## Calculated elastic constant C12 and Young's modulus of crystals that contain copper

Below, 13 crystals that contain copper are compared by their elastic constant C12 and Young's modulus. Every entry is a calculated result, obtained with MACE-MPA-0 in MACE.

```
crystal             C12 (GPa)  Young's modulus (GPa)
SrMgCuBi2 (P3m1)         32.2                   17.7
ZnCu2SnO4 (I-4)          98.8                   45.2
TlCuS2 (P-4m2)           30.4                   47.0
Cu3SbS4 (P-43m)          56.1                   50.5
CuPdSn2 (P-3m1)          79.9                   60.9
ZnCu3S4 (P3m1)           63.1                   61.6
ThCu2 (P6/mmm)           84.7                   85.8
CuSnO3 (R3c)            151.5                  104.8
AlCu2Ru (F-43m)         166.7                  153.1
InCuPt2 (P4/mmm)        130.3                  157.8
Mg2ZnCuO4 (P4/mmm)      128.2                  203.0
CuRu (R-3m)             195.4                  208.9
CuPtMo6 (Pm-3)          212.1                  224.4
```

The elastic constant C12 ranges from 30.4 GPa for TlCuS2 to 212.1 GPa for CuPtMo6. The table shows a tendency for the Young's modulus to grow as the elastic constant C12 grows. The tendency does not hold for ZnCu2SnO4 and ZnCu3S4. Of the two, ZnCu2SnO4 has the higher elastic constant C12, at 98.8 GPa compared with 63.1 GPa. Its Young's modulus, however, is lower: 45.2 GPa compared with 61.6 GPa.